This table brings together the density, formation energy and lattice parameter c of 11 crystals of the WC type. The numbers come from calculations with optB86b-vdW in VASP 6.6.1. The mean atomic mass listed for each crystal is fixed by its formula and is not an outcome of the calculations.

```
crystal  density (g/cm³)  formation energy (eV/atom)   c (Å)  mean atomic mass (u)
SiC                 3.64                      1.0271  2.5717                 20.05
TaN                14.95                     -1.3669  2.8919                 97.48
NbN                 8.07                     -1.2920  2.8933                 53.46
ZrN                 7.11                     -1.6002  2.9106                 52.62
ZrTe                7.61                     -0.9465  3.8864                109.41
MnCo                9.29                     -0.0216  3.9200                 56.94
CoCu                9.11                      0.1576  4.2034                 61.24
CoPt               15.79                     -0.0146  4.2305                127.01
CoAg                9.82                      0.4552  4.5206                 83.40
TaAl               10.12                     -0.1764  4.6118                103.97
TiAl                3.78                     -0.2560  4.6421                 37.42
```

Among these crystals, CoPt has the highest density, at 15.79 g/cm³, while SiC has the lowest density, at 3.64 g/cm³. Crystals with a higher density mostly have a higher mean atomic mass as well, though the trend is not strict.

Compare MnCo with ZrTe: the density is higher for MnCo (9.29 g/cm³ against 7.61 g/cm³), while the mean atomic mass is lower (56.94 u against 109.41 u). Why is ZrTe less dense than MnCo when its atoms are heavier? Each atom takes up more room (23.9 Å³ against 10.2 Å³), and that outweighs the extra mass.